Calculations with LDA in SIESTA 5.4.2 give the volume per atom and minimum optical phonon frequency of 17 crystals that contain tin. The table collects the results. Unlike the other columns, the mean atomic mass requires no calculation. The formula determines it.

| crystal | structure | volume per atom (Å³) | min. optical phonon at Γ (cm⁻¹) | mean atomic mass (u) |
|---|---|---|---|---|
| TiFe2Sn | Heusler | 13.006 | 240.08 | 69.57 |
| ZnSnO3 | R3m | 11.629 | 121.15 | 46.42 |
| NiCuPdSn | Pmmm | 13.635 | 118.17 | 86.84 |
| PtSnSe2S2 | P2/m | 21.330 | 95.83 | 89.31 |
| MoSnS4 | P-4m2 | 18.637 | 81.20 | 57.15 |
| MgSn3O4 | Pmm2 | 16.895 | 72.13 | 55.55 |
| Si3Sn | P3m1 | 23.016 | 66.30 | 50.74 |
| Si2GeSn | R3m | 23.929 | 61.05 | 61.88 |
| CuAuSn | I4/mmm | 17.401 | 55.11 | 126.41 |
| HfSnSe2S2 | Pm | 23.059 | 50.93 | 86.54 |
| PtSnTe4 | P-3m1 | 26.852 | 39.29 | 137.36 |
| TiSnS4 | P-3m1 | 19.616 | 33.85 | 49.14 |
| InAuSn | I4/mmm | 22.146 | 28.77 | 143.50 |
| SnPb2TeSe2 | I4/mmm | 28.999 | 26.96 | 136.44 |
| In5Sn | R32 | 25.230 | 24.22 | 115.47 |
| CdSn3Te4 | P-43m | 40.796 | -31.34 | 122.37 |
| AgSnB | P6_3/mmc | 17.115 | -177.68 | 79.13 |

Crystals with a higher minimum optical phonon frequency tend to have a smaller volume per atom. The rule is not strict. Not every pair follows this. Si2GeSn has a minimum optical phonon frequency of 61.05 cm⁻¹, and AgSnB one of -177.68 cm⁻¹. The volume per atom of Si2GeSn is larger, however, at 23.929 Å³ compared with 17.115 Å³. Among these crystals, the minimum optical phonon frequency of TiFe2Sn is highest, namely 240.08 cm⁻¹. That of AgSnB is lowest, namely -177.68 cm⁻¹.

Some frequencies in the table are listed as negative. These are imaginary frequencies by convention. They show that the structure is not stable in this form.